The table holds calculated band gap, lattice parameter c and formation energy of 6 crystals of space group P-4. Method: LDA. Program: VASP.

| crystal | band gap (eV) | c (Å) | formation energy (eV/atom) |
|---|---|---|---|
| Zn4Si3GeSb8 | 0.2 | 11.884 | 0.05 |
| Zr3Si5C8 | 0.3 | 8.945 | 0.00 |
| Hf3Si5C8 | 0.4 | 8.997 | -0.05 |
| Zn4Si3GeAs8 | 0.7 | 10.928 | -0.16 |
| Zn4Si3GeP8 | 1.1 | 10.459 | -0.30 |
| Zn4Si3GeN8 | 3.2 | 8.408 | -0.96 |

The band gap is largest for Zn4Si3GeN8 (3.2 eV) and smallest for Zn4Si3GeSb8 (0.2 eV). The order by formation energy is the exact reverse of the order by band gap.